For a first look at films with (010) faces that contain sulfur, the table shows the electron affinity and surface energy of 8 of them, as calculated with PBEsol in GPAW.

| crystal | crystal structure | film | electron affinity (eV) | surface energy (J/m²) |
|---|---|---|---|---|
| LiGaS2(010) | Pna2_1 | 11.8 Å | 3.5 | 0.53 |
| Li2LuBiS4(010) | C2/m | 3.8 Å | 2.7 | 0.53 |
| Si2CSO(010) | Cc | 6.2 Å | 2.9 | -0.16 |
| SnS(010) | Pnma | 6.0 Å | 4.3 | 0.49 |
| Cd4Se3S(010) | Cm | 6.4 Å | 4.1 | 0.35 |
| GeSnS2(010) | Cm | 5.9 Å | 4.0 | 0.41 |
| BiSI(010) | Pnma | 6.2 Å | 4.1 | 0.43 |
| ZrHfS4(010) | P2_1/m | 3.8 Å | 4.7 | 0.45 |

Of all the crystals in the table, ZrHfS4(010) has the largest electron affinity, 4.7 eV, and Li2LuBiS4(010) has the smallest, 2.7 eV. For this set of crystals, there is no clear link between the surface energy and the electron affinity.